The values below are calculated with MACE-MPA-0 in MACE 0.3.16 and cover the shear modulus and Poisson's ratio of 10 crystals that contain tellurium. We take the mean atomic mass from the formula, so it does not depend on the calculations.

| crystal | shear modulus (GPa) | Poisson's ratio | mean atomic mass (u) |
|---|---|---|---|
| Y2Sc4As3Te3 (P-1) | 43.28 | 0.2379 | 80 |
| Ga3CuP2Te2 (P-4m2) | 28.48 | 0.2973 | 74 |
| Zn5Te4S (R3m) | 20.54 | 0.3071 | 87 |
| MgZn2TeS2 (Imm2) | 19.03 | 0.3331 | 58 |
| Cd5Te4Se (I-4m2) | 11.95 | 0.3426 | 115 |
| TiZnCu2Te4 (Aem2) | 11.40 | 0.3745 | 94 |
| HgPt2Te3 (P-3m1) | 10.00 | 0.4081 | 162 |
| Ge2BiSb3Te8 (Pm) | 9.54 | 0.3868 | 124 |
| Cs2K3CuTeO2 (P-4m2) | 8.67 | 0.3120 | 67 |
| CuHgTeS (P-4m2) | 8.03 | 0.4187 | 106 |

The Poisson's ratio ranges from 0.2379 for Y2Sc4As3Te3 to 0.4187 for CuHgTeS. Crystals with a higher Poisson's ratio tend to have a lower shear modulus, although the trend is not strict. The tendency does not hold for TiZnCu2Te4 and Cs2K3CuTeO2. With a Poisson's ratio of 0.3745, TiZnCu2Te4 exceeds Cs2K3CuTeO2 (0.3120) in this respect, but its shear modulus of 11.40 GPa is higher than that of Cs2K3CuTeO2, which is 8.67 GPa.